### Density, mean nearest-neighbour distance and formation energy computed for a set of crystals of space group Pnma that contain carbon

This table holds the density, mean nearest-neighbour distance and formation energy for 10 crystals of space group Pnma that contain carbon. None of it is measured: the numbers were computed with PBEsol, using VASP.

```
crystal,density (g/cm³),mean nearest-neighbour distance (Å),formation energy (eV/atom)
W3C,18.17,2.1691,0.099
Ta2C3,12.37,1.8365,-0.148
HfMoC,11.44,2.1486,-0.450
HfCrC,10.45,2.0480,-0.328
Mo3C,9.89,2.1681,-0.030
Co3C,8.96,1.9289,0.043
Mn3C,8.30,1.9503,-0.206
Cr3C,7.40,2.0151,-0.155
CsSeCN,3.64,1.8321,-0.341
CsCSN,3.10,1.7848,-0.470
```

There is a rough trend in the table: a larger mean nearest-neighbour distance mostly comes with a higher density. For Mo3C and Ta2C3 the rule breaks down. The mean nearest-neighbour distance is 2.1681 Å for Mo3C and 1.8365 Å for Ta2C3, while the density is 9.89 g/cm³ for Mo3C and 12.37 g/cm³ for Ta2C3, so the density of Mo3C is lower.

A further exception comes from comparing Cr3C with Co3C. For mean nearest-neighbour distance, Cr3C reaches 2.0151 Å and Co3C reaches 1.9289 Å, so the mean nearest-neighbour distance of Cr3C is larger. Even so, the density of Cr3C (7.40 g/cm³) is lower than that of Co3C (8.96 g/cm³). For Cr3C 2.0151 Å, Mo3C 2.1681 Å, W3C 2.1691 Å, where one element steps down its group, the mean nearest-neighbour distance climbs steadily from one member to the next. Although W3C and Mo3C are close in mean nearest-neighbour distance (2.1691 Å and 2.1681 Å), they are well apart in density (18.17 g/cm³ and 9.89 g/cm³). Of all the entries, W3C has the largest mean nearest-neighbour distance, at 2.1691 Å, and CsCSN has the smallest, at 1.7848 Å.